I ran MACE-MPA-0 calculations in MACE 0.3.16 for 6 crystals that contain lanthanum, and the table collects their elastic constant C12, Poisson's ratio and mean nearest-neighbour distance.

```
crystal       structure  C12 (GPa)  Poisson's ratio  mean nearest-neighbour distance (Å)
LaInPd            P-62m         42             0.31                                 2.98
LaY2N3            P-3m1         75             0.23                                 2.50
Ba2LaNbCu2O8     P4/mmm         97             0.28                                 2.17
NaLaTi2O6        P4/mmm        101             0.28                                 2.10
La2AlFeO6         Fm-3m        104             0.25                                 2.07
La3Al2CoO9       P4/mmm        122             0.26                                 2.07
```

Where the elastic constant C12 is higher, the mean nearest-neighbour distance is usually smaller.

Keep in mind that some of these crystals exist only on paper. Whether all of them can be made is not something these calculations show.